### Selected crystals of space group P3m1 and their calculated bulk modulus, minimum optical phonon frequency, volume per atom and maximum zone-centre phonon frequency without LO shift

The following table presents the bulk modulus, minimum optical phonon frequency, volume per atom and maximum zone-centre phonon frequency without LO shift of 14 crystals of space group P3m1, as calculated with PBEsol using VASP 6.6.1.

| crystal | bulk modulus (GPa) | min. optical phonon at Γ (cm⁻¹) | volume per atom (Å³) | max. phonon at Γ, no LO shift (cm⁻¹) |
|---|---|---|---|---|
| MgSiN2 | 158.59 | 202.2 | 10.867 | 1039.00 |
| Al3CuPt | 135.10 | 115.9 | 15.349 | 375.31 |
| FeCoNi | 197.56 | 98.7 | 10.635 | 285.17 |
| Ca2PCl | 39.13 | 95.8 | 27.715 | 270.32 |
| CaMg2BiAs | 44.64 | 81.7 | 26.106 | 258.85 |
| TiZnN2 | 213.90 | 72.8 | 10.457 | 698.30 |
| AlIn2N3 | 151.64 | 69.8 | 13.768 | 733.42 |
| AlGa2AsN2 | 111.28 | 58.2 | 14.287 | 641.45 |
| Al2GaSbAs2 | 62.60 | 46.4 | 24.910 | 365.52 |
| MgSiAs2 | 53.63 | 42.1 | 23.917 | 422.82 |
| In2TlP3 | 62.44 | 39.0 | 25.971 | 320.53 |
| Cd6TeS5 | 56.85 | 22.6 | 26.222 | 295.09 |
| Hg2TeSe | 45.38 | 18.6 | 31.819 | 161.00 |
| AlIn3Bi4 | 37.30 | 18.1 | 36.369 | 264.48 |

The maximum zone-centre phonon frequency without LO shift ranges from 161.00 cm⁻¹ for Hg2TeSe to 1039.00 cm⁻¹ for MgSiN2. The table shows a tendency for the maximum zone-centre phonon frequency without LO shift to decrease as the volume per atom increases, such that crystals with a larger volume per atom mostly have a lower maximum zone-centre phonon frequency without LO shift. A counterexample is provided by MgSiAs2 and FeCoNi. With a volume per atom of 23.917 Å³, MgSiAs2 exceeds the 10.635 Å³ of FeCoNi in this respect, yet its maximum zone-centre phonon frequency without LO shift is higher: 422.82 cm⁻¹, as opposed to 285.17 cm⁻¹ for FeCoNi.